## Computed distance to the site's neighbours and change in volume per atom for point defects in crystals that contain indium

The table below lists the distance to the site's neighbours and change in volume per atom of 14 point defects in crystals that contain indium, calculated with PBE in VASP.

```
crystal	crystal structure	defect	mean distance to neighbours (Å)	change in volume (%)
GaInAs2	P-4m2	6.25% Ge	2.551	0.1
Sc4In3N7	R-3m	8.33% Ti	2.195	-1.0
GaIn5As4P2	Pm	Pb-doped, cell of 24 atoms	2.760	1.9
GaIn3As4	R3m	Fe-doped, cell of 32 atoms	2.488	-0.6
AlIn2N3	P3m1	O-doped, cell of 36 atoms	2.187	0.9
Sc2AlInN4	Cm	25% Hf	2.245	0.5
In	I-43m	Mg-doped, cell of 29 atoms	3.625	-0.7
GaInSb2	R3m	25% Pb	3.015	5.0
In2O3	Ia-3	Cd-doped, cell of 40 atoms	2.296	0.6
Cs2InAgCl6	Fm-3m	Si-doped, cell of 40 atoms	2.250	-0.5
Ga2In3As2P3	R3m	Pb-doped, cell of 30 atoms	2.719	1.9
Al3GaIn2N6	P3m1	Hg-doped, cell of 36 atoms	2.292	2.7
Ga3InSb4	Cm	Cd-doped, cell of 32 atoms	2.789	-0.5
YSc2InN4	R-3m	25% C	2.377	2.9
```

No clear relation between the change in volume per atom and the distance to the site's neighbours is apparent in this table.